# Exercise: comparing maximum shift of a host atom and outward shift of the neighbours across point defects in crystals that contain silicon

In this exercise we look at 13 point defects in crystals that contain silicon. For each one, the maximum shift of a host atom and outward shift of the neighbours were calculated with GFN1-xTB, using tblite.

| crystal | crystal structure | defect | max. shift of a host atom (Å) | mean outward shift of neighbours (Å) |
|---|---|---|---|---|
| Si5GeSn2 | Amm2 | Sn-on-Ge antisite, cell of 32 atoms | 0.2 | 0.15 |
| Si7Ge3Sn2 | P3m1 | Ge-on-Si antisite (site 7 of 7), cell of 36 atoms | 0.1 | 0.03 |
| Co4Si3Ge | R3 | Co vacancy (next to 6 Co, 1 Ge and 6 Si), cell of 31 atoms | 0.1 | −0.01 |
| SiGeSn2 | P-4m2 | Si-on-Ge antisite, cell of 32 atoms | 0.0 | −0.03 |
| SiGe | Imm2 | Si-on-Ge antisite (next to 3 Ge and 1 Si), −1% biaxial strain in the (001) plane, cell of 32 atoms | 0.0 | −0.04 |
| Si5SnC6 | Cm | Si vacancy (site 1 of 5), cell of 35 atoms | 0.7 | −0.07 |
| TiSi4C5 | R3m | Si-on-Ti antisite, cell of 40 atoms | 0.1 | −0.09 |
| SiGe2Sn | P3m1 | Ge-on-Sn antisite (next to 4 Ge), cell of 32 atoms | 0.2 | −0.14 |
| Si3Ge2Sn | P3m1 | Si-on-Sn antisite, cell of 24 atoms | 0.2 | −0.17 |
| SiC | wurtzite | C-on-Si antisite, −0.75% biaxial strain in the (0001) plane, cell of 36 atoms | 0.3 | −0.26 |
| SiSn | P3m1 | Si-on-Sn antisite (next to 4 Sn), cell of 24 atoms | 0.6 | −0.32 |
| Si5Sn | P-3m1 | Si vacancy (site 5 of 5), cell of 35 atoms | 1.9 | −0.56 |
| Si5Sn3 | R3m | Si vacancy (site 5 of 5), cell of 31 atoms | 0.8 | −0.64 |

If we sort by outward shift of the neighbours, the Sn-on-Ge antisite in Si5GeSn2 comes out on top with 0.15 Å and the Si vacancy in Si5Sn3 ends up last with −0.64 Å. In most rows, the maximum shift of a host atom is smaller when the outward shift of the neighbours is larger. This is a tendency rather than a strict rule. A departure from this is found for the Sn-on-Ge antisite in Si5GeSn2 and the Si-on-Ge antisite in SiGe. Although the outward shift of the neighbours of the Sn-on-Ge antisite in Si5GeSn2 is larger (0.15 Å versus −0.04 Å), its maximum shift of a host atom is larger (0.2 Å versus 0.0 Å). Among the crystals, 7 contain germanium. Their outward shift of the neighbours averages −0.03 Å, and that of the other crystals averages −0.32 Å.